### Crystals of space group P3m1 that contain selenium: effective hole mass and lattice parameter a

What follows is a table of effective hole mass and lattice parameter a for 8 crystals of space group P3m1 that contain selenium, computed with rev-vdW-DF2 in VASP.

```
crystal      hole mass (mₑ)  a (Å)
Ga3InSe4               0.14  3.853
Al4Se3S                0.46  3.714
Sn4SeS7                0.53  3.708
Zr3Hf2Se3S7            0.31  3.673
W3Te4Se2               0.67  3.453
W2Mo2Se7S              1.21  3.285
W4Se7S                 1.07  3.285
W4SeS7                 0.90  3.186
```

The effective hole mass and the lattice parameter a mostly move in opposite directions here, with a larger effective hole mass usually meaning a smaller lattice parameter a. An example that does not fit is W2Mo2Se7S, whose effective hole mass of 1.21 mₑ is larger than the 0.90 mₑ of W4SeS7, while its lattice parameter a, at 3.285 Å, is larger than the 3.186 Å of W4SeS7. The 4 crystals that contain tungsten have a mean lattice parameter a of 3.302 Å, the others one of 3.737 Å.